## Calculated c-axis Drude plasma energy, volume per atom, c-axis phonon-limited resistivity at 300 K and electron–phonon coupling constant of crystals of three elements

The following data cover 6 crystals of three elements. Their c-axis Drude plasma energy, volume per atom, c-axis phonon-limited resistivity at 300 K and electron–phonon coupling constant were calculated with PBEsol, using the unnamed code.

| crystal | structure | c-axis Drude plasma energy (eV) | volume per atom (Å³) | c-axis phonon-limited resistivity at 300 K (μΩ cm) | electron–phonon coupling λ |
|---|---|---|---|---|---|
| CaPd2P2 | I4/mmm | 6.1 | 16.3 | 11 | 0.422 |
| TiTaCu | P4/nmm | 3.5 | 15.1 | 53 | 0.582 |
| InCuAu2 | P4/mmm | 8.7 | 16.6 | 10 | 0.559 |
| TiMoC2 | P-3m1 | 3.6 | 10.4 | 60 | 0.797 |
| HfTiC2 | P4/mmm | 3.6 | 11.1 | 17 | 0.229 |
| NbWGe4 | P4/mmm | 2.7 | 15.4 | 40 | 0.225 |

Crystals with a larger volume per atom tend to have a lower c-axis phonon-limited resistivity at 300 K. Compare TiTaCu with HfTiC2: the volume per atom is 15.1 Å³ for TiTaCu and 11.1 Å³ for HfTiC2, so larger for TiTaCu, whereas the c-axis phonon-limited resistivity at 300 K of TiTaCu, 53 μΩ cm, is higher than that of HfTiC2, 17 μΩ cm. The largest volume per atom in the table belongs to InCuAu2, at 16.6 Å³, and the smallest to TiMoC2, at 10.4 Å³.